For 11 crystals that contain iron, we collect here the densities of states near the Fermi level as calculated with revPBE using GPAW. All calculations start from structures that had already been relaxed with PBEsol. Unlike the other columns, the mean atomic mass comes from the formula alone rather than from the calculations.

| crystal | structure | mean atomic mass (u) | DOS within 0.2 eV of the Fermi level (states/eV per atom) |
|---|---|---|---|
| Fe3SbO6 | R3 | 39 | 0.734 |
| NbFeSe2O2 | Cmmm | 56 | 0.637 |
| TiFe2BiO6 | R3 | 46 | 0.730 |
| NaLiFe2P2 | P4mm | 34 | 0.449 |
| FeCuB8 | C2/m | 21 | 0.209 |
| BaFe2P2 | I4/mmm | 62 | 0.501 |
| Fe3CoNiPt | P4mm | 80 | 0.907 |
| Sr2FeCuO6 | Fm-3m | 39 | 0.420 |
| NbFeB | P-62m | 53 | 0.664 |
| Fe3NiPt | P4mm | 84 | 0.802 |
| Fe2As | P4/nmm | 62 | 0.969 |

- The density of states near the Fermi level and the mean atomic mass tend to rise together, with a higher density of states near the Fermi level generally accompanied by a higher mean atomic mass.
- Fe3SbO6 does not fit this tendency: its density of states near the Fermi level is higher than that of BaFe2P2 (0.734 states/eV per atom against 0.501 states/eV per atom), yet its mean atomic mass is lower (39 u against 62 u).
- Among these crystals, Fe2As has the highest density of states near the Fermi level at 0.969 states/eV per atom, while FeCuB8 has the lowest at 0.209 states/eV per atom.